**Calculated band gaps of crystals that contain barium**

The table below lists the band gaps of 11 crystals that contain barium, calculated with PW91 in Quantum ESPRESSO. These calculations were performed on structures relaxed earlier with PBEsol. Unlike the other columns, the mean atomic mass is determined by the formula alone and is not a result of the calculations.

```
crystal     structure  mean atomic mass (u)  band gap (eV)
BaB6            Pm-3m                 28.88          0.000
BaFe2P2        I4/mmm                 62.19          0.000
BaPd2As2       I4/mmm                100.00          0.000
BaYMg4          P-6m2                 53.91          0.000
BaNi2As2       I4/mmm                 80.91          0.000
BaSrTi2O6          Cm                 41.67          2.107
BaHfAl2O6      P4/mmm                 46.58          2.213
Ba3ZrTi2O9       Cmm2                 49.53          2.249
Ba2ZrTiO6       Fm-3m                 50.97          2.409
Ba2TiSnO6      P4/mmm                 53.72          2.503
Ba2HfTiO6        Amm2                 59.70          2.845
```

In the present data, the band gap gives no reliable indication of the mean atomic mass. For the 6 crystals that contain oxygen, the mean band gap amounts to 2.388 eV. The remaining crystals average 0.000 eV.

Calculations of this kind do not establish whether all of these crystals can be made, and some of them exist only on paper.